Computed density and mean nearest-neighbour distance for crystals of two elements

Using MEAM in LAMMPS, we calculated the density and mean nearest-neighbour distance of 16 crystals of two elements, and the results are collected in the table below. Unlike the other columns, the mean atomic mass was not calculated but simply read off the chemical formula.

```
crystal,mean atomic mass (u),density (g/cm³),mean nearest-neighbour distance (Å)
SiC (wurtzite),20.05,3.22,1.8854
Si3C (P-4m2),24.07,2.62,2.0958
Si7C (P-43m),26.08,2.46,2.1687
TiC (rock salt),29.94,4.61,2.2100
TiN (rock salt),30.94,5.40,2.1195
CaMg (Imma),32.19,1.70,3.4321
TiV (WC type),49.40,5.01,2.8116
TiV2 (cubic Laves),49.92,5.54,2.6573
MnNi (CsCl type),56.82,8.05,2.4835
FeNi (Cmmm),57.27,8.26,2.5113
MnNi3 (I4/mmm),57.75,8.49,2.5171
NiCu (Pmma),61.12,8.93,2.5041
NiCu2 (fluorite),61.93,7.57,2.3659
CoPd (Pmma),82.68,10.66,2.6124
CuPd3 (I4/mmm),95.70,11.54,2.6827
CuPd3 (Cmmm),95.70,11.48,2.6821
```

On the whole, crystals with a higher mean atomic mass also have a higher density, though the rule is not strict. One pair that breaks the pattern is CaMg and SiC. Although CaMg has a higher mean atomic mass (32.19 u, compared with 20.05 u for SiC), its density is lower (1.70 g/cm³, compared with 3.22 g/cm³). One might expect the crystal with heavier atoms to be denser, but CaMg is less dense than SiC. Its atoms occupy 31.41 Å³ each, against 10.35 Å³, and since density is mass per volume, that difference decides the matter.